**Computed maximum atomic spin moment and density of states near the Fermi level of crystals that contain iridium**

Here 14 crystals that contain iridium are listed with maximum atomic spin moment and density of states near the Fermi level. These values were calculated in SIESTA 5.4.2 with LDA.

```
crystal            max. spin moment of an atom (μB)  DOS within 0.2 eV of the Fermi level (states/eV per atom)
Al2CoIr (P4/mmm)                              0.000                                                      0.351
Co3IrSi4 (Pm)                                 0.001                                                      0.507
CdCoIrSi (P4mm)                               0.000                                                      0.539
CoIrSb2O6 (P4mm)                              0.936                                                      0.554
Ba2SrIrO6 (Fm-3m)                             0.890                                                      0.624
Co3Ir3W2 (Amm2)                               0.000                                                      0.785
CoCuAgIr (P3m1)                               1.535                                                      1.022
CoNiCuIr (P3m1)                               1.621                                                      1.158
Mn6NiIr (P4/mmm)                              0.004                                                      1.297
Co4NiCu2Ir (P2/m)                             1.520                                                      1.326
Co4Ni2Ir (Cm)                                 1.565                                                      1.331
Fe2NiIr (P2/m)                                2.213                                                      1.408
Co2Ir (CdI2 type)                             1.351                                                      1.414
Co5Ir (C2/m)                                  1.505                                                      1.543
```

In most pairs of crystals, the one with the larger maximum atomic spin moment also has the higher density of states near the Fermi level. Compare CoNiCuIr with Co2Ir. The maximum atomic spin moment of CoNiCuIr is larger: 1.621 μB against 1.351 μB. The density of states near the Fermi level of CoNiCuIr is lower: 1.158 states/eV per atom against 1.414 states/eV per atom. Split the table by whether the crystals contain copper. The 3 that do have a mean maximum atomic spin moment of 1.559 μB. The others have a mean of 0.770 μB.